**Calculated values of mean nearest-neighbour distance and density for crystals that contain selenium**

For 8 crystals that contain selenium, the table gives the mean nearest-neighbour distance and density as we calculate them with PBE, using SIESTA 5.4.2. The formula alone gives the mean atomic mass, so this column is not a calculated result.

```
crystal            mean nearest-neighbour distance (Å)  mean atomic mass (u)  density (g/cm³)
Ge6SeS5 (C2/m)                                    2.73                 56.25            4.445
Na2SeO4 (Fddd)                                    1.91                 26.99            3.049
BaCaSeO (P4/mmm)                                  2.84                 68.09            4.394
BiSbTe2Se (Pm)                                    2.99                132.98            6.718
Hg5TeSeS3 (R3m)                                   2.64                130.57            7.311
Cu2HgSiSe4 (I-4)                                  2.44                 83.96            5.799
Zn2HgTe2Se (P3m1)                                 2.64                110.92            6.255
ZnCuSe2 (R3m)                                     2.46                 71.72            5.166
```

Na2SeO4 gives the lowest density we find in this table, 3.049 g/cm³, while Hg5TeSeS3 gives the highest density, 7.311 g/cm³. As a tendency, the table pairs a higher mean atomic mass with a higher density.

BaCaSeO and Ge6SeS5 go against this tendency. The mean atomic mass of BaCaSeO is higher (68.09 u against 56.25 u), yet its density is lower (4.394 g/cm³ against 4.445 g/cm³). To obtain the density, the report divides the mean atomic mass (in u) by the volume per atom (in Å³) and multiplies by 1.6605, which yields g/cm³. Averaged over the 3 crystals that contain tellurium, the density is 6.761 g/cm³, against 4.571 g/cm³ for the remaining crystals.

Volumes from PBE tend to be slightly larger than measured ones, which makes densities slightly too low.